## Calculated mean nearest-neighbour distance, band gap, electron affinity and surface energy for films with (010) faces

Calculated with PW91 in SIESTA 5.4.2, the mean nearest-neighbour distance, band gap, electron affinity and surface energy of 6 films with (010) faces are collected in the table below.

| crystal | crystal structure | film | mean nearest-neighbour distance (Å) | band gap (eV) | electron affinity (eV) | surface energy (J/m²) |
|---|---|---|---|---|---|---|
| YTaO4(010) | P2/c | 16.3 Å | 1.98 | 4.046 | 3.349 | 0.68 |
| TaInO4(010) | P2/c | 5.8 Å | 1.95 | 2.615 | 4.565 | 0.74 |
| BaSbBr(010) | Fdd2 | 5.1 Å | 2.99 | 0.775 | 2.681 | 0.28 |
| CuSbS2(010) | Pnma | 9.6 Å | 2.34 | 0.646 | 4.344 | 0.33 |
| GaIn2Sb3(010) | Imm2 | 13.8 Å | 2.78 | 0.273 | 4.078 | 0.41 |
| Au2O3(010) | Fdd2 | 13.0 Å | 2.01 | 0.161 | 6.319 | 1.23 |

Electron affinity and surface energy tend to rise together here: a higher surface energy mostly comes with a larger electron affinity. Compared with CuSbS2(010), YTaO4(010) has the higher surface energy (0.68 J/m² against 0.33 J/m²), yet its electron affinity, at 3.349 eV against 4.344 eV, is smaller. The largest electron affinity in the table belongs to Au2O3(010) (6.319 eV), the smallest to BaSbBr(010) (2.681 eV).